# Results for vanadium-doped crystals: maximum atomic spin moment, density of states near the Fermi level and change in volume per atom

Below are 9 vanadium-doped crystals. Their maximum atomic spin moment, density of states near the Fermi level and change in volume per atom come from PBEsol calculations run in Quantum ESPRESSO 7.5.

```
crystal	crystal structure	defect	max. spin moment of an atom (μB)	DOS within 0.4 eV of the Fermi level (states/eV per atom)	change in volume (%)
CrO2	P4_2/mnm	V-doped, cell of 24 atoms	1.79	0.361	0.6
MnB2	P6/mmm	V-doped, cell of 24 atoms	2.10	0.344	0.5
Si6Ge5C	P3m1	V-doped, cell of 36 atoms	1.14	0.163	0.3
Sr2TiMnO6	P4/mmm	V-doped, cell of 40 atoms	2.54	0.073	0.1
TiAu2	I4/mmm	V-doped, cell of 27 atoms	1.83	0.710	-0.3
Zr4Ti4N5	P-4m2	V-doped, cell of 26 atoms	0.60	0.593	-0.5
RhIrO4	Cmmm	V-doped, cell of 24 atoms	0.48	0.477	-0.6
ZrTiTaN3	P3m1	V-doped, cell of 24 atoms	0.45	0.407	-1.3
ZrTi5	P-6m2	V-doped, cell of 24 atoms	0.20	1.263	-2.2
```

- As a tendency, the crystals with the larger changes in volume per atom are those with the lower densities of states near the Fermi level, with some exceptions.
- Compare V-doped CrO2 and V-doped Sr2TiMnO6: the change in volume per atom is 0.6 % for V-doped CrO2 and 0.1 % for V-doped Sr2TiMnO6, while the density of states near the Fermi level is 0.361 states/eV per atom and 0.073 states/eV per atom. So here the larger change in volume per atom goes with the higher density of states near the Fermi level.
- V-doped TiAu2 and V-doped ZrTiTaN3 likewise do not follow the pattern. V-doped TiAu2 has a larger change in volume per atom than V-doped ZrTiTaN3 (−0.3 % and −1.3 %), while its density of states near the Fermi level is higher, at 0.710 states/eV per atom for V-doped TiAu2 and 0.407 states/eV per atom for V-doped ZrTiTaN3.
- The mean density of states near the Fermi level is 0.754 states/eV per atom for the 3 crystals that contain zirconium and 0.355 states/eV per atom for those that do not.